## A computational survey of volume per atom, effective electron mass and minimum direct gap in crystals that contain antimony

For 8 crystals that contain antimony, the volume per atom, effective electron mass and minimum direct gap given below were computed with VASP 6.6.1 at the r2SCAN level.

| crystal | structure | volume per atom (Å³) | electron mass (mₑ) | minimum direct gap (eV) |
|---|---|---|---|---|
| Ga4SbAs2P | P-42m | 23.53 | 0.06 | 0.527 |
| Li5SbO5 | C2/m | 9.62 | 0.57 | 4.223 |
| KSbF6 | Fm-3m | 22.91 | 1.07 | 6.452 |
| NaSbO3 | R-3 | 12.91 | 0.41 | 3.732 |
| CuAgSb2Se4 | Pmn2_1 | 25.59 | 0.27 | 0.774 |
| RbMgSb | P4/nmm | 34.18 | 0.29 | 1.531 |
| AlGaIn2Sb2As2 | Cm | 28.66 | 0.04 | 0.327 |
| LuSbO3 | R-3 | 15.17 | 0.65 | 3.679 |

The volume per atom generally runs counter to the minimum direct gap, being smaller in crystals whose minimum direct gap is larger. A counterexample is given by KSbF6 and NaSbO3. With a minimum direct gap of 6.452 eV, KSbF6 exceeds NaSbO3 (3.732 eV) in this respect, but its volume per atom, 22.91 Å³, is larger than the 12.91 Å³ found for NaSbO3. Similarly, RbMgSb and Ga4SbAs2P depart from the trend: although the minimum direct gap of RbMgSb is larger (1.531 eV compared with 0.527 eV), its volume per atom is larger (34.18 Å³ versus 23.53 Å³). Crystals that contain oxygen, 3 in number, show a mean volume per atom of 12.57 Å³, whereas the others show a mean of 26.97 Å³. The volume per atom ranges from 9.62 Å³ for Li5SbO5 to 34.18 Å³ for RbMgSb.